# Surface energy, work function and band gap for a set of films with (11-20) faces

In this example we computed the surface energy, work function and band gap of 10 films with (11-20) faces. Every calculation used PBEsol and was run in the unnamed plane-wave code.

| crystal | crystal structure | film | surface energy (J/m²) | work function (eV) | band gap (eV) |
|---|---|---|---|---|---|
| Hf3N2(11-20) | R-3m | 11.2 Å | 2.7 | 3.175 | 0.0 |
| NaCoO2(11-20) | R-3m | 5.8 Å | 1.7 | 3.351 | 0.0 |
| ZrHf(11-20) | WC type | 4.8 Å | 1.9 | 3.374 | 0.0 |
| WN2(11-20) | P-6m2 | 5.8 Å | 3.7 | 3.860 | 0.0 |
| GaBSb2(11-20) | R3m | 6.0 Å | 0.5 | 4.070 | 0.0 |
| MoN(11-20) | P6_3/mmc | 5.7 Å | 2.6 | 4.243 | 0.0 |
| Hf2CoCuGe2(11-20) | R3m | 6.2 Å | 2.2 | 4.333 | 0.0 |
| TiAs(11-20) | P6_3/mmc | 7.2 Å | 1.6 | 4.412 | 0.0 |
| W2SiGe(11-20) | P-6m2 | 7.8 Å | 2.5 | 4.632 | 0.0 |
| WSi2(11-20) | P6_222 | 5.3 Å | 2.5 | 4.702 | 0.0 |

The highest surface energy in the table belonged to WN2(11-20), with 3.7 J/m², and the lowest to GaBSb2(11-20), with 0.5 J/m². We looked for a trend between the work function and the surface energy and did not find one in this table.